**Band gaps of crystals of three elements**

The band gaps shown below were computed for 9 crystals of three elements using PBE in PySCF. Structural relaxation had been carried out beforehand with PBEsol, and these structures were used without change. The mean atomic mass simply reflects the formula of each crystal and is not a calculated result.

| crystal | structure | band gap (eV) | mean atomic mass (u) |
|---|---|---|---|
| TiSnO4 | Cmmm | 1.64 | 38.43 |
| Al2CO | P-6m2 | 1.98 | 20.49 |
| TaSiAs | P4/nmm | 0.00 | 94.65 |
| TaNbGe | P3m1 | 0.00 | 115.50 |
| TaNbMo2 | Heusler | 0.00 | 116.44 |
| LaRh3B2 | P6/mmm | 0.00 | 78.21 |
| Si6GeSn | P-42m | 0.15 | 44.98 |
| Li2P2C | I4/mmm | 0.97 | 17.57 |
| Si3GeC4 | P3m1 | 2.04 | 25.62 |

A larger band gap generally goes along with a lower mean atomic mass in this set. An example of an exception is provided by Si3GeC4 and Li2P2C. The band gap is larger for Si3GeC4 (2.04 eV) than for Li2P2C (0.97 eV), but the mean atomic mass is higher for Si3GeC4, at 25.62 u against 17.57 u. The mean band gap is 1.66 eV among the 3 crystals that contain carbon and 0.30 eV among the remaining ones.